This table holds calculated volume per atom and band gap of 8 crystals of space group Pm that contain oxygen. Method: PBEsol, program: VASP 6.6.1.

| crystal | volume per atom (Å³) | band gap (eV) |
|---|---|---|
| TaNb2VO8 | 11.30 | 0.00 |
| SiGePb2O8 | 11.26 | 0.23 |
| HfTiNb2O8 | 11.53 | 0.00 |
| YInO3 | 12.83 | 1.96 |
| TaBiSe2O2 | 20.55 | 1.02 |
| Cs2S3N2O3 | 23.74 | 1.06 |
| Ba2TeSeO6 | 17.60 | 3.08 |
| Ti2WSiO8 | 9.92 | 0.00 |

The largest volume per atom belongs to Cs2S3N2O3 (23.74 Å³), the smallest to Ti2WSiO8 (9.92 Å³). Crystals with a larger volume per atom mostly have a larger band gap as well. The trend fails for HfTiNb2O8 against SiGePb2O8. Volume per atom: 11.53 Å³ and 11.26 Å³. Band gap: 0.00 eV and 0.23 eV. So HfTiNb2O8 has the larger volume per atom, yet its band gap is smaller.